### Results for crystals of space group C222: density and volume per atom

VASP 6.6.1 calculations at the r2SCAN level provide the density and volume per atom listed here for 9 crystals of space group C222.

| crystal | density (g/cm³) | volume per atom (Å³) |
|---|---|---|
| SrCa3Si8 | 2.830 | 21.2 |
| Si3GeC2 | 3.756 | 13.3 |
| ZrHf2O6 | 4.070 | 24.7 |
| Al8CoCu3 | 4.575 | 14.1 |
| Ti8CN3 | 4.720 | 12.8 |
| HfTi2VSi8 | 5.395 | 14.1 |
| Cd3HgAs8 | 6.150 | 25.6 |
| Ge5Pb3 | 8.510 | 24.0 |
| Hf3WO8 | 8.663 | 13.5 |

There is no clear link between volume per atom and density among these crystals. The density follows from dividing the mean atomic mass (in u) by the volume per atom (in Å³) and multiplying the result by 1.6605 to obtain g/cm³. Of all entries, Cd3HgAs8 has the largest volume per atom, at 25.6 Å³, and Ti8CN3 the smallest, at 12.8 Å³.